Crystals that contain lanthanum: elastic constant C13 and minimum optical phonon frequency

In this experiment 13 crystals that contain lanthanum were calculated with PBE in CP2K 2026.2, and their elastic constant C13 and minimum optical phonon frequency are set out below.

| crystal | structure | C13 (GPa) | min. optical phonon at Γ (cm⁻¹) |
|---|---|---|---|
| LaScIn2O6 | P-6m2 | 67.0 | −215.6 |
| LaLuO3 | P6_3/mmc | 84.3 | −68.7 |
| LaPt2Sn | P4/mmm | 81.4 | −31.4 |
| LaIn2Sn | P4/mmm | 34.4 | 35.4 |
| LaTi2S4I | P4/mmm | 20.2 | 38.0 |
| LaSc2S4Cl | P4/mmm | 35.1 | 40.3 |
| LaAgBiSb | P4/nmm | 42.3 | 41.8 |
| LaMoGe3 | P6_3/mmc | 58.4 | 59.4 |
| LaIn2N3 | P-3m1 | 79.2 | 67.8 |
| KLaTeS | R3m | 16.9 | 83.5 |
| LaScO3 | P-6m2 | 42.2 | 85.1 |
| LaScB2O6 | R-3 | 95.1 | 90.7 |
| La2O3 | P-3m1 | 77.7 | 98.7 |

No crystal in the table exceeds LaScB2O6 in elastic constant C13 (95.1 GPa), and none falls below KLaTeS (16.9 GPa). Whether the elastic constant C13 is high or low tells little about the minimum optical phonon frequency of these crystals. In the phonon table, imaginary frequencies are recorded as negative values. Where such a value occurs, the structure is not stable in the form given. It should be borne in mind that these calculations say nothing about whether every crystal listed can be synthesised. Some are known only on paper.